Table of formation energy and elastic constant C44 for crystals that contain nickel

Calculations with PET-OMat-S in UPET give the formation energy and elastic constant C44 of the 13 crystals that contain nickel shown in the table.

| crystal | formation energy (eV/atom) | C44 (GPa) |
|---|---|---|
| Al3NiCuPt (P4mm) | −0.60 | 89.22 |
| TiTaAl3Ni3 (R3m) | −0.41 | 46.20 |
| Ga4NiIr3 (Im-3m) | −0.35 | 69.54 |
| Al2Ni3Cu3 (R-3m) | −0.29 | 37.68 |
| CdNiSe2 (R3m) | −0.27 | 3.85 |
| MnInNiPd (F-43m) | −0.22 | 63.31 |
| Co2NiTe4 (spinel) | −0.21 | 27.53 |
| V2Ni9W (R3m) | −0.13 | 70.47 |
| NiRuGe2 (Heusler) | −0.01 | 11.52 |
| FeNi2 (P-6m2) | 0.00 | 64.74 |
| MnNi5Ir6 (P4/mmm) | 0.00 | 173.93 |
| NiCuIrRu (F-43m) | 0.28 | 106.75 |
| NiCu2 (fluorite) | 0.44 | 25.73 |

The highest elastic constant C44 in the table belongs to MnNi5Ir6, with 173.93 GPa. The lowest belongs to CdNiSe2, with 3.85 GPa. The elastic constant C44 and the formation energy show no clear relation in this table. Averaged over the 3 crystals that contain iridium, the elastic constant C44 is 116.74 GPa, compared with 44.02 GPa for the remaining crystals.